## Worked example: distance to the site's neighbours, density of states near the Fermi level and change in volume per atom of hafnium-doped crystals

Here the distance to the site's neighbours, density of states near the Fermi level and change in volume per atom of 9 hafnium-doped crystals are shown. Each value was calculated in VASP, with PBEsol as the method.

```
crystal	crystal structure	defect	mean distance to neighbours (Å)	DOS within 0.4 eV of the Fermi level (states/eV per atom)	change in volume (%)
Sc9ZrIn2	P4/mmm	Hf-doped, cell of 24 atoms	3.1500	1.4	-0.41
YCo4B	P6/mmm	Hf-doped, cell of 36 atoms	3.0056	1.1	-1.28
Ti	hcp	Hf-doped, +1.6% biaxial strain in the (0001) plane, cell of 36 atoms	2.9299	1.2	0.50
TaNb2Ru2W	P4mm	Hf-doped, cell of 24 atoms	2.7798	0.8	0.54
TiVSi2	Cmmm	Hf-doped, cell of 32 atoms	2.7584	0.7	2.29
Zr4Co7Si6	Im-3m	Hf-doped, cell of 34 atoms	2.7264	0.5	-0.22
TiNbSi4	Amm2	Hf-doped, cell of 30 atoms	2.6970	0.4	1.49
CrMoC2	P6_3/mmc	Hf-doped, cell of 32 atoms	2.2573	0.4	1.50
Ti3CN2	P-3m1	Hf-doped, cell of 24 atoms	2.1862	0.4	2.14
```

In general, the density of states near the Fermi level tends to be higher where the distance to the site's neighbours is larger. This is a tendency, not a strict rule. The trend does not hold everywhere. Compared with Hf-doped Ti, Hf-doped YCo4B has a larger distance to the site's neighbours (3.0056 Å against 2.9299 Å), but its density of states near the Fermi level is lower (1.1 states/eV per atom against 1.2 states/eV per atom). If only the 3 crystals that contain silicon are considered, a mean density of states near the Fermi level of 0.5 states/eV per atom is obtained, compared with 0.9 states/eV per atom for the remaining crystals.